### Calculated band gaps for crystals of four elements

Values of band gaps were calculated for 10 crystals of four elements using PBE in FLEUR and are tabulated here. The calculations use geometries relaxed earlier with PBEsol. The mean atomic mass is computed from the formula and is not an output of the calculations.

```
crystal,mean atomic mass (u),band gap (eV)
YScInN3 (P3m1),48,1.19
BaSnPCl (R3m),81,1.15
InTlAsBr (Fmmm),119,0.00
LiPb2BiO6 (R3),73,0.85
Mg2SiGeO6 (R3),25,4.75
NaGdSeS (R3m),73,1.51
AgAuPd2Sb2 (P3m1),127,0.00
ScAlBi2O6 (R-3),59,2.70
Cd6TeSeS4 (P3m1),84,0.00
TiVSiGe (Cm),50,0.00
```

The band gap mostly decreases as the mean atomic mass increases, with some exceptions. Compare BaSnPCl and TiVSiGe: the mean atomic mass is 81 u for BaSnPCl and 50 u for TiVSiGe, so BaSnPCl has the higher mean atomic mass. Its band gap is nevertheless larger, at 1.15 eV against 0.00 eV. A further case concerns ScAlBi2O6 and YScInN3. Here ScAlBi2O6 has the higher mean atomic mass, 59 u against 48 u for YScInN3, and its band gap (2.70 eV) is still larger than that of YScInN3 (1.19 eV). The 3 crystals that contain oxygen have a mean band gap of 2.77 eV, against 0.55 eV for the others.